# Table of change in volume per atom and maximum gap near the Fermi level for point defects in crystals that contain silicon

Here the calculated change in volume per atom and maximum gap near the Fermi level are shown for 7 point defects in crystals that contain silicon. The values come from PBEsol calculations carried out in GPAW.

| crystal | crystal structure | defect | change in volume (%) | max. gap near the Fermi level (eV) |
|---|---|---|---|---|
| Si | P6_3/mmc | 2.78% Ga | 0.4 | 0.2 |
| Si7Ge | Cm | Co-doped, cell of 32 atoms | -1.5 | 0.2 |
| Si9Sn | I-4m2 | Sb-doped, cell of 50 atoms | -0.2 | 0.3 |
| SiGe | zinc blende | In-doped, cell of 32 atoms | 1.6 | 0.4 |
| Si3Ge2 | Cm | In-doped, cell of 30 atoms | 1.8 | 0.4 |
| TiSiO4 | P321 | 4.17% N | 0.4 | 2.6 |
| Si2GeN4 | P2_1/m | S-doped, cell of 28 atoms | 4.6 | 2.8 |

The change in volume per atom mostly follows the maximum gap near the Fermi level, so that a larger maximum gap near the Fermi level tends to come with a larger change in volume per atom. One exception is Sb-doped Si9Sn compared with Si with 2.78% Ga: its maximum gap near the Fermi level is larger, 0.3 eV against 0.2 eV, but its change in volume per atom of -0.2 % is smaller than the 0.4 % of Si with 2.78% Ga.